**Crystals of space group P-31m: band gaps**

G0W0@PBE calculations in VASP 6.6.1 gave the band gaps listed here for 9 crystals of space group P-31m. The geometries come from an earlier relaxation with PBE. The column of mean atomic mass is taken from the formula alone.

| crystal | band gap (eV) | mean atomic mass (u) |
|---|---|---|
| PbSb2O6 | 3.54 | 60.75 |
| BaSb2O6 | 4.74 | 52.98 |
| PbAs2O6 | 3.97 | 50.34 |
| CdAs2O6 | 3.63 | 39.81 |
| SrAs2O6 | 5.43 | 37.05 |
| Li2HfF6 | 11.66 | 34.04 |
| CaAs2O6 | 5.50 | 31.77 |
| Li2SnF6 | 8.85 | 27.40 |
| Li2ZrF6 | 10.87 | 24.34 |

The band gap is largest for Li2HfF6, at 11.66 eV, and smallest for PbSb2O6, at 3.54 eV. Broadly, band gap and mean atomic mass run opposite, so a larger band gap usually means a lower mean atomic mass. BaSb2O6 goes against this: its band gap is larger than that of CdAs2O6 (4.74 eV against 3.63 eV), yet its mean atomic mass is higher (52.98 u against 39.81 u). The 6 crystals that contain oxygen have a mean band gap of 4.47 eV, the others one of 10.46 eV.